Listed here are 17 zirconium vacancies with their density of states near the Fermi level, outward shift of the neighbours and defect formation energy. The values come from calculations with PBEsol, run in Quantum ESPRESSO.

```
crystal    crystal structure                                      defect  DOS within 0.4 eV of the Fermi level (states/eV per atom)  mean outward shift of neighbours (Å)  defect formation energy (eV)
Zr2InC              P6_3/mmc                Zr vacancy, cell of 31 atoms                                                      0.482                                  0.13                           5.7
Sc3ZrN4                Pm-3m                Zr vacancy, cell of 31 atoms                                                      0.065                                  0.12                           6.4
Zr4Al2CN               P-3m1  Zr vacancy (next to 3 C), cell of 31 atoms                                                      0.515                                  0.12                           5.9
Zr2Al4C5                R-3m                Zr vacancy, cell of 32 atoms                                                      0.344                                  0.12                           8.8
ZrHfCN                  P3m1                Zr vacancy, cell of 35 atoms                                                      0.309                                  0.11                           6.6
Zr2HfCN2                P3m1  Zr vacancy (next to 6 N), cell of 23 atoms                                                      0.184                                  0.10                           3.9
Zr3Hf2CN4                R3m  Zr vacancy (site 1 of 3), cell of 29 atoms                                                      0.254                                  0.10                           5.9
ZrHfN2                 P-6m2                Zr vacancy, cell of 35 atoms                                                      0.256                                  0.09                           4.4
Zr2HfTiN4                R3m  Zr vacancy (site 2 of 2), cell of 31 atoms                                                      0.300                                  0.07                           3.1
ZrAl2               P6_3/mmc                Zr vacancy, cell of 35 atoms                                                      0.365                                  0.01                           1.5
ZrHfTi2N4               Pmmm                Zr vacancy, cell of 31 atoms                                                      0.366                                  0.00                           3.8
Zr3Ti2Si3           P6_3/mcm                Zr vacancy, cell of 31 atoms                                                      0.644                                 −0.01                           4.1
Zr                       hcp                Zr vacancy, cell of 35 atoms                                                      1.114                                 −0.02                           2.1
Zr3Hg                  Pm-3n                Zr vacancy, cell of 31 atoms                                                      0.958                                 −0.03                           2.3
ZrHf9                  P-6m2                Zr vacancy, cell of 39 atoms                                                      0.929                                 −0.03                           2.1
ZrRu2               P6_3/mmc                Zr vacancy, cell of 35 atoms                                                      1.046                                 −0.04                           2.9
ZrZn               CsCl type                Zr vacancy, cell of 31 atoms                                                      0.635                                 −0.13                           2.4
```

In most cases, a crystal whose outward shift of the neighbours is larger also has a higher defect formation energy. Against the trend, the Zr vacancy in ZrAl2 combines a larger outward shift of the neighbours than the Zr vacancy in ZrRu2 (0.01 Å versus −0.04 Å) with a lower defect formation energy (1.5 eV versus 2.9 eV). Averaged over the 6 crystals that contain carbon, the outward shift of the neighbours is 0.11 Å, against 0.00 Å for the rest. In this set the outward shift of the neighbours is largest for the Zr vacancy in Zr2InC (0.13 Å) and smallest for the Zr vacancy in ZrZn (−0.13 Å).

The defects are neutral, and their energies are for atoms exchanged with the pure elements.